## Hydrogen interstitials compared by defect formation energy, maximum atomic spin moment and gap between filled and empty levels

We calculated the defect formation energy, maximum atomic spin moment and gap between filled and empty levels of 9 hydrogen interstitials with PBEsol in Quantum ESPRESSO, and the results are listed below.

| crystal | crystal structure | defect | defect formation energy (eV) | max. spin moment of an atom (μB) | gap between filled and empty levels (eV) |
|---|---|---|---|---|---|
| Na3Cr3GeO8 | P2/m | H interstitial, cell of 31 atoms | 1.4 | 2.61 | 0.6 |
| SrCl2 | fluorite | H interstitial, cell of 25 atoms | 2.2 | 0.80 | 2.9 |
| Al2O3 | R-3c | H interstitial, cell of 41 atoms | 3.4 | 0.52 | 1.8 |
| BaTiO3 | P4mm | H interstitial, cell of 41 atoms | 3.2 | 0.48 | 0.1 |
| GaCuW2O8 | P2 | H interstitial, cell of 25 atoms | 0.5 | 0.28 | 0.0 |
| LiCoO2 | R-3m | H interstitial, cell of 29 atoms | 1.5 | 0.26 | 0.0 |
| LiNbO3 | R-3 | H interstitial, cell of 41 atoms | 1.0 | 0.19 | 0.4 |
| InCl | Cmcm | H interstitial, cell of 25 atoms | 1.4 | 0.13 | 0.0 |
| HfSiO4 | I4_1/a | H interstitial, cell of 25 atoms | 3.5 | 0.12 | 0.0 |

A larger maximum atomic spin moment mostly goes with a larger gap between filled and empty levels here, although the trend is not strict. The H interstitial in GaCuW2O8 goes against this: its maximum atomic spin moment is larger than that of the H interstitial in LiNbO3 (0.28 μB against 0.19 μB), yet its gap between filled and empty levels is smaller (0.0 eV against 0.4 eV). We treat the defects as neutral, with energies given for exchange of atoms with the pure elements.